Calculations with PBEsol in VASP provided the density, formation energy and density of states near the Fermi level of the 19 crystals that contain ruthenium in the table. Values of the mean atomic mass were obtained from the formula, not from the calculations.

```
crystal	density (g/cm³)	formation energy (eV/atom)	mean atomic mass (u)	DOS within 0.2 eV of the Fermi level (states/eV per atom)
RuRe (R-3m)	17.05	0.055	144	0.978
Ta2Ru (I4/mmm)	15.81	-0.271	154	0.874
IrRu3 (P-6m2)	15.23	-0.030	124	0.753
IrRu3 (Cu3Au type)	15.20	0.022	124	0.914
Ta2AgRu (I4/mmm)	14.81	0.077	143	0.715
Fe2CoPt2Ru3 (Pmm2)	13.92	0.060	108	1.199
TaAlRu2 (Heusler)	11.86	-0.714	103	0.036
IrRuSi2 (P4/mmm)	11.35	-0.524	87	0.663
NbCoRu2 (P4/mmm)	10.97	-0.150	88	1.083
Ti2NbRu3 (P4/mmm)	9.37	-0.571	82	0.548
ZrRu3N4 (Cmmm)	9.33	-0.075	56	0.913
AlAg2Ru2As (P4mm)	8.90	0.032	87	0.918
Co2IrRuSi4 (Pm)	8.71	-0.648	65	0.370
NbCrRu2N4 (P3m1)	8.61	-0.198	50	0.816
ZrRuN2 (P-6m2)	8.48	-0.354	55	0.683
ZrRu2Si2 (I4/mmm)	7.58	-0.810	70	0.435
SrCaRu2O6 (P4/mmm)	6.00	-1.842	43	0.572
Ni2RuSi6 (I4/mmm)	5.26	-0.451	43	0.281
TiRuS4 (Cmmm)	4.28	-0.735	46	0.618
```

The density ranges from 4.28 g/cm³ for TiRuS4 to 17.05 g/cm³ for RuRe. For most pairs of crystals in the table, the one with the higher density also has the higher mean atomic mass. Compared with ZrRu2Si2, ZrRu3N4 has a higher density (9.33 g/cm³ against 7.58 g/cm³) and nevertheless a lower mean atomic mass (56 u against 70 u). Although the atoms of ZrRu2Si2 are heavier on average than those of ZrRu3N4, its density is lower. This follows from its larger volume per atom, 15.323 Å³ against 10.021 Å³. Averaged over the 3 crystals that contain tantalum, the density is 14.16 g/cm³, while the other crystals give a mean of 10.02 g/cm³.